The table lists the change in volume per atom and distance to the site's neighbours of 12 indium-doped crystals, which we calculate with SevenNet-l3i5+D3(BJ) in SevenNet.

| crystal | crystal structure | defect | change in volume (%) | mean distance to neighbours (Å) |
|---|---|---|---|---|
| PtSnS4 | P2/m | In-doped, cell of 24 atoms | −1.438 | 2.60 |
| CdPbI4 | R-3m | In-doped, cell of 24 atoms | −1.393 | 3.05 |
| SnSe2 | CdI2 type | In-doped, cell of 27 atoms | −0.869 | 2.76 |
| Sb2AsS2 | C2/m | In-doped, cell of 30 atoms | −0.645 | 2.70 |
| HgS | P3_221 | In-doped, cell of 24 atoms | −0.261 | 2.49 |
| CdP2 | I4_122 | In-doped, cell of 24 atoms | 0.720 | 2.67 |
| MgZn2CdS4 | Amm2 | In-doped, cell of 32 atoms | 0.976 | 2.50 |
| Al2Ru | Fddd | In-doped, cell of 48 atoms | 1.133 | 2.71 |
| GaSe | P6_3/mmc | In-doped, cell of 32 atoms | 1.290 | 2.60 |
| CaF2 | Pnma | In-doped, cell of 24 atoms | 2.462 | 2.45 |
| Ba2TiSnO6 | Fm-3m | In-doped, cell of 40 atoms | 2.502 | 2.12 |
| Si3Ge3N8 | Pm | In-doped, cell of 28 atoms | 5.760 | 2.05 |

A larger distance to the site's neighbours tends to go with a smaller change in volume per atom in this set. An exception is In-doped Al2Ru, whose distance to the site's neighbours of 2.71 Å is larger than that of In-doped PtSnS4 (2.60 Å), while its change in volume per atom, 1.133 %, is larger than that of In-doped PtSnS4, −1.438 %. The table places In-doped CdPbI4 at the top in distance to the site's neighbours, with 3.05 Å, and In-doped Si3Ge3N8 at the bottom, with 2.05 Å.